## Calculated distance to the site's neighbours and change in volume per atom of point defects in crystals that contain ruthenium

For 16 point defects in crystals that contain ruthenium, the distance to the site's neighbours and change in volume per atom were calculated with PET-MAD-S 1.6, using UPET 0.3.1, and are collected in the following table.

```
crystal     crystal structure                                                                defect  mean distance to neighbours (Å)  change in volume (%)
Ga4Ru3                   C2/m                     6.67% Ag, −0.5% biaxial strain in the (100) plane                             2.69                  2.15
TiRu                CsCl type                                             W-doped, cell of 32 atoms                             2.65                  0.54
IrRu5                   P-6m2                                                              2.22% Ag                             2.72                  0.37
LaRuSi                 P4/nmm                                            Ge-doped, cell of 24 atoms                             2.55                  0.38
BaRuO3               P6_3/mmc                                             F-doped, cell of 30 atoms                             2.17                  0.34
PdRuSi4                  R-3m                                            In-doped, cell of 24 atoms                             2.77                  2.82
PtRu5                   P-6m2  Ag-doped, +1.5% biaxial strain in the (0001) plane, cell of 24 atoms                             2.75                  0.51
Al2NiRu                P4/mmm                                            Co-doped, cell of 32 atoms                             2.68                 -1.03
RhRu4                P6_3/mmc                                                                25% Pt                             2.73                  0.63
Zr2FeRuSe2                R3m                                                              12.5% As                             2.80                  0.16
RuO2                 P4_2/mnm                                            Ge-doped, cell of 24 atoms                             1.91                 -0.97
TiRu2WO8                 Cmm2                                                               3.12% F                             2.14                  0.63
CuRu3                   P-6m2                                                                25% Ag                             2.71                  2.41
Al3Ru4Mo               I4/mmm                                            Ag-doped, cell of 32 atoms                             2.69                  0.96
AlRu                   P4/mmm                       6.25% Ga, +3% biaxial strain in the (001) plane                             2.79                  0.02
Al3Ru2                 I4/mmm                                            Cd-doped, cell of 45 atoms                             2.82                  1.03
```

When the crystals are compared by change in volume per atom and by distance to the site's neighbours, no clear connection between the two is found. Of all crystals listed, Cd-doped Al3Ru2 has the largest distance to the site's neighbours, at 2.82 Å, and Ge-doped RuO2 the smallest, at 1.91 Å.